Calculated gap between filled and empty levels and maximum atomic spin moment of point defects in crystals that contain scandium

Set: 7 point defects in crystals that contain scandium. Quantities: gap between filled and empty levels and maximum atomic spin moment. Source: mBJ calculations in VASP. The crystal structures were relaxed beforehand with PBE.

| crystal | crystal structure | defect | gap between filled and empty levels (eV) | max. spin moment of an atom (μB) |
|---|---|---|---|---|
| LuScB2O6 | R-3 | Ti-doped, cell of 40 atoms | 0.000 | 0.913 |
| ScAlO3 | Cm | 25% Ti | 1.799 | 0.830 |
| ScAlGa2O6 | R3 | Ga vacancy (site 1 of 2), cell of 39 atoms | 1.722 | 0.749 |
| ScGaO3 | R3c | 16.7% N | 3.296 | 0.592 |
| NaScO2 | R-3m | Sc vacancy, cell of 27 atoms | 0.634 | 0.506 |
| ScAl5N6 | R32 | 8.33% C | 0.277 | 0.350 |
| ScPO4 | I-4 | Pb-doped, cell of 24 atoms | 1.271 | 0.180 |

The gap between filled and empty levels is largest for ScGaO3 with 16.7% N and smallest for Ti-doped LuScB2O6. The two values are 3.296 eV and 0.000 eV. In this set, the maximum atomic spin moment does not follow the gap between filled and empty levels.